Volume per atom and density for a set of crystals that contain germanium

For 6 crystals that contain germanium, we calculated the volume per atom and density with PBE in VASP, and the results are collected in the table below. Unlike the other columns, the mean atomic mass is obtained from the formula rather than from the calculations.

| crystal | mean atomic mass (u) | volume per atom (Å³) | density (g/cm³) |
|---|---|---|---|
| Ge3Se4 (Pm-3m) | 76.3 | 25.18 | 5.028 |
| GeSn3Te4 (P4/mmm) | 117.4 | 31.55 | 6.178 |
| Si4Ge (I4/m) | 37.0 | 15.97 | 3.846 |
| SiGe3 (P4/mmm) | 61.5 | 18.48 | 5.526 |
| Cd2Ge (I4/mmm) | 99.1 | 22.26 | 7.396 |
| NiGe (Fd-3m) | 65.7 | 13.77 | 7.918 |

The volume per atom ranges from 13.77 Å³ for NiGe to 31.55 Å³ for GeSn3Te4. Crystals with a higher mean atomic mass tend to have a larger volume per atom as well. One departure from this trend involves Cd2Ge and Ge3Se4: although the mean atomic mass of Cd2Ge is higher (99.1 u versus 76.3 u), its volume per atom, 22.26 Å³, is smaller than that of Ge3Se4, 25.18 Å³.